For 13 crystals that contain germanium, the band gap, Poisson's ratio and density were calculated with rev-vdW-DF2 in CP2K 2026.2. The results are given below. Mean atomic masses are taken from the chemical formulas, not from the calculations.

```
crystal                    band gap (eV)  Poisson's ratio  mean atomic mass (u)  density (g/cm³)
Sc3GaGe (Pm-3m)                      0.0             0.25                    55            3.687
GeSeS (C2/m)                         0.0             0.27                    61            4.652
CaGeO3 (cubic perovskite)            0.2             0.21                    32            4.903
Ge4TeSe2S (Pm)                       0.7             0.26                    76            5.021
GeC3 (P-4m2)                         1.5             0.15                    27            5.156
GeSn (zinc blende)                   0.0             0.24                    96            5.238
GeSn (wurtzite)                      0.0             0.24                    96            5.257
Ge3C (R3m)                           0.0             0.24                    57            5.271
GeSnTeSe (R3m)                       0.4             0.24                    99            5.716
SrGeO3 (cubic perovskite)            0.0             0.19                    42            5.980
GePbSe2 (R3m)                        0.3             0.26                   109            6.298
BaGeO3 (cubic perovskite)            0.0             0.19                    52            6.708
PtGe2 (Pnnm)                         0.0             0.30                   113           10.192
```

In general, a higher mean atomic mass goes with a higher Poisson's ratio in this table. GeSnTeSe is an exception to this: its mean atomic mass is higher than that of GeSeS (99 u against 61 u), yet its Poisson's ratio is lower (0.24 against 0.27). At 0.30, the Poisson's ratio of PtGe2 is the highest in the set. The Poisson's ratio of GeC3, 0.15, is the lowest. Averaged over the 3 crystals that contain oxygen, the Poisson's ratio is 0.20. For the rest of the table the mean is 0.24.